Films with (11-20) faces that contain nickel with their calculated mean nearest-neighbour distance and surface energy

The table lists the mean nearest-neighbour distance and surface energy of 7 films with (11-20) faces that contain nickel. All values were calculated with MACE-MPA-0 in MACE 0.3.16.

| crystal | crystal structure | film | mean nearest-neighbour distance (Å) | surface energy (J/m²) |
|---|---|---|---|---|
| NiRu2(11-20) | P-3m1 | 5.3 Å | 2.48 | 2.5 |
| FeNi(11-20) | R-3m | 5.0 Å | 2.43 | 2.3 |
| NiCu(11-20) | R-3m | 8.7 Å | 2.45 | 2.1 |
| NiPd(11-20) | WC type | 8.0 Å | 2.47 | 1.6 |
| AlNiCu2(11-20) | P3m1 | 5.3 Å | 2.41 | 1.4 |
| CoNiSi4(11-20) | R-3m | 7.5 Å | 2.31 | 1.4 |
| NiAs(11-20) | NiAs type | 3.6 Å | 2.34 | 0.7 |

- As a rule here, the surface energy is higher in crystals whose mean nearest-neighbour distance is larger.
- Not every crystal fits. NiPd(11-20) has the larger mean nearest-neighbour distance (2.47 Å, against 2.43 Å for FeNi(11-20)) but the lower surface energy (1.6 J/m², against 2.3 J/m²).
- The surface energy ranges from 0.7 J/m² for NiAs(11-20) to 2.5 J/m² for NiRu2(11-20).